Calculations with r2SCAN+SOC in VASP give the densities of states near the Fermi level of the 11 crystals that contain tantalum shown in the table. All structures had been relaxed with r2SCAN before these calculations were made. The mean atomic mass follows from the formula alone and is not computed.

```
crystal    structure  mean atomic mass (u)  DOS within 0.2 eV of the Fermi level (states/eV per atom)
TaSiGe2        P-4m2                 88.57                                                      0.723
TaGe            Cmcm                126.79                                                      0.576
TaAu          P4/nmm                188.96                                                      0.944
Ta3Mo2        I4/mmm                146.95                                                      0.858
TaRuPb2O6     P4/mmm                 79.24                                                      0.214
TaSiGe          Fdd2                 93.89                                                      0.251
Sr2TaFeO6     P4/mmm                 50.80                                                      0.144
Ti2Ta3        I4/mmm                127.72                                                      1.800
Ta3Mo5         Im-3m                127.82                                                      0.481
Ta3Nb2        I4/mmm                145.73                                                      1.423
Ta3W2         I4/mmm                182.11                                                      0.849
```

A higher mean atomic mass mostly goes with a higher density of states near the Fermi level in this table. Compare Ta3W2 and Ti2Ta3: the mean atomic mass is 182.11 u for Ta3W2 and 127.72 u for Ti2Ta3, so Ta3W2 has the higher mean atomic mass. Its density of states near the Fermi level, however, is lower: 0.849 states/eV per atom against 1.800 states/eV per atom.